Films with (010) faces that contain oxygen and their band gap, mean nearest-neighbour distance and surface energy

I ran 8 films with (010) faces that contain oxygen through CP2K 2026.2 at the PBE level. The table gives their band gap, mean nearest-neighbour distance and surface energy.

```
crystal,crystal structure,film,band gap (eV),mean nearest-neighbour distance (Å),surface energy (J/m²)
WMoO4(010),Cmmm,14.0 Å,0.0,1.96,1.2
NbRuO4(010),Cmmm,9.9 Å,0.0,1.99,0.7
CaTi2O5(010),Pmmn,11.8 Å,2.8,1.89,0.6
TiO2(010),Pnma,7.5 Å,3.2,1.83,0.4
HfTiO4(010),P2_1/m,7.3 Å,3.4,1.88,0.5
ZrHfO4(010),Cmmm,13.8 Å,3.5,2.02,0.8
HfO2(010),Pca2_1,5.1 Å,3.6,1.99,1.7
YTaO4(010),P2_1/c,4.9 Å,4.3,1.93,0.7
```

In this set, surface energy and band gap look unrelated.